The table below gives the density and volume per atom of 17 crystals that contain tin, calculated with GFN1-xTB in tblite. The mean atomic mass comes from the formula of each crystal rather than from the calculations.

| crystal | structure | mean atomic mass (u) | density (g/cm³) | volume per atom (Å³) |
|---|---|---|---|---|
| Ge3Sn5 | Cm | 101.43 | 5.696 | 29.572 |
| Si2Ge11Sn3 | Pm | 75.70 | 4.933 | 25.485 |
| Si4Ge6SnPb | C2 | 72.84 | 4.793 | 25.234 |
| Si3Ge3Sn2 | P2_1 | 67.45 | 4.474 | 25.033 |
| Si2Ge3Sn | Pmn2_1 | 65.46 | 4.433 | 24.523 |
| Si3Ge4Sn | Cc | 61.69 | 4.250 | 24.099 |
| Si3Sn | C2 | 50.74 | 4.114 | 20.482 |
| Si6Ge9Sn | P3m1 | 58.81 | 4.111 | 23.755 |
| Si8GeSn2Pb | Cm | 61.83 | 4.092 | 25.092 |
| Si5Ge6Sn | Pm | 57.91 | 4.042 | 23.789 |
| Si2Sn | Pm | 58.29 | 3.932 | 24.620 |
| Si5SnC2 | Amm2 | 35.39 | 3.553 | 16.544 |
| Si3Sn | P3 | 50.74 | 3.504 | 24.048 |
| Si3Sn | P-3m1 | 50.74 | 3.493 | 24.121 |
| Si4GeSn | Cm | 50.61 | 3.272 | 25.690 |
| Si6SnC | Cm | 37.40 | 3.188 | 19.484 |
| Si7Sn | Cm | 39.41 | 2.846 | 22.998 |

Crystals with a higher mean atomic mass tend to have a higher density as well. The trend does not hold for Si2Sn and Si3Sn (C2). Although Si2Sn has a higher mean atomic mass (58.29 u versus 50.74 u), its density is lower, at 3.932 g/cm³ compared with 4.114 g/cm³. Density is mean atomic mass divided by volume per atom. For Si2Sn, the volume per atom is 24.620 Å³ against 20.482 Å³ for Si3Sn (C2), and this difference is large enough to make Si2Sn less dense despite its heavier atoms. Si4GeSn and Si5SnC2 also run against the tendency: Si4GeSn has the higher mean atomic mass (50.61 u against 35.39 u), yet its density is lower (3.272 g/cm³ against 3.553 g/cm³). Even with heavier atoms, Si4GeSn ends up less dense than Si5SnC2. Each atom of Si4GeSn occupies 25.690 Å³, while each atom of Si5SnC2 occupies 16.544 Å³, and density is mean atomic mass over volume per atom. Among these crystals, Ge3Sn5 has the highest density (5.696 g/cm³) and Si7Sn the lowest (2.846 g/cm³).